Calculation results for crystals of space group P3m1 that contain carbon, lattice parameter a and elastic constant C13

Below are 10 crystals of space group P3m1 that contain carbon. For each, the lattice parameter a and elastic constant C13 were calculated. The calculations used PBE in GPAW 26.7.0.

```
crystal  a (Å)  C13 (GPa)
Ge4SnC    3.92       35.5
SiPbC2    3.42       47.4
Si3GeC4   3.14       53.8
Si3PbC4   3.25       54.2
Si3SnC4   3.22       56.6
SiC2      2.95       69.7
TiSi3C4   3.15       77.9
MoSi3C4   3.11       81.1
WSiC2     3.12      121.4
ZrWC      3.14      125.3
```

Where the elastic constant C13 is higher, the lattice parameter a is mostly smaller. ZrWC and SiC2 break the tendency. With 125.3 GPa, the elastic constant C13 of ZrWC is higher than the 69.7 GPa of SiC2. Its lattice parameter a, 3.14 Å, is larger than the 2.95 Å of SiC2. In the series Si3GeC4 53.8 GPa, Si3SnC4 56.6 GPa, Si3PbC4 54.2 GPa, one element changes, going down a group. The elastic constant C13 does not move in one direction throughout. The elastic constant C13 ranges from 35.5 GPa for Ge4SnC to 125.3 GPa for ZrWC.